Using PBE in GPAW 26.7.0, we computed the mean nearest-neighbour distance and minimum direct gap of 7 crystals that contain germanium. The table summarizes these results.

| crystal | structure | mean nearest-neighbour distance (Å) | minimum direct gap (eV) |
|---|---|---|---|
| Si3Ge5 | Cm | 2.4192 | 0.21 |
| KGe2BiP4 | I-4 | 2.4945 | 0.51 |
| HfGe2N4 | Pm | 1.8986 | 1.23 |
| In2GeSnO7 | Cm | 1.9116 | 1.63 |
| Al4SiGeS10 | Pmn2_1 | 2.2299 | 2.06 |
| Mg4SiGeO8 | P3m1 | 1.8297 | 3.76 |
| Y2SiGeO7 | Pm | 1.7928 | 4.15 |

Among these crystals, the mean nearest-neighbour distance is largest for KGe2BiP4 (2.4945 Å). It is smallest for Y2SiGeO7 (1.7928 Å). We observe an inverse trend between the mean nearest-neighbour distance and the minimum direct gap. Exceptions may occur. Al4SiGeS10 and HfGe2N4 form an exception. Al4SiGeS10 leads in mean nearest-neighbour distance, with 2.2299 Å against 1.8986 Å. Its minimum direct gap is larger nonetheless, with 2.06 eV against 1.23 eV.